Here are 9 crystals of space group I4/mcm with their density and mean nearest-neighbour distance. These values come from PET-MAD-S 1.6 calculations run in UPET. Unlike the other columns, the mean atomic mass is simply worked out from the formula.

<table>
<tr><th>crystal</th><th>density (g/cm³)</th><th>mean atomic mass (u)</th><th>mean nearest-neighbour distance (Å)</th></tr>
<tr><td>KHCl2</td><td>1.964</td><td>27.8</td><td>1.9822</td></tr>
<tr><td>KHF2</td><td>2.443</td><td>19.5</td><td>1.5384</td></tr>
<tr><td>KHBr2</td><td>2.995</td><td>50.0</td><td>2.1307</td></tr>
<tr><td>NaGaSe2</td><td>4.511</td><td>62.7</td><td>2.6219</td></tr>
<tr><td>KSn2I5</td><td>4.746</td><td>113.9</td><td>3.0987</td></tr>
<tr><td>GaTe</td><td>5.656</td><td>98.7</td><td>2.8289</td></tr>
<tr><td>Zr2Si</td><td>5.951</td><td>70.2</td><td>2.7739</td></tr>
<tr><td>SrSnO3</td><td>6.372</td><td>50.9</td><td>2.1611</td></tr>
<tr><td>Ta5Si3</td><td>13.036</td><td>123.6</td><td>2.5532</td></tr>
</table>

- The mean nearest-neighbour distance ranges from 1.5384 Å for KHF2 up to 3.0987 Å for KSn2I5.
- Looking down the columns, crystals with a higher mean atomic mass usually also show a larger mean nearest-neighbour distance.
- Compare Ta5Si3 with GaTe. Although Ta5Si3 has the higher mean atomic mass, 123.6 u against 98.7 u, its mean nearest-neighbour distance of 2.5532 Å is smaller than that of GaTe, 2.8289 Å.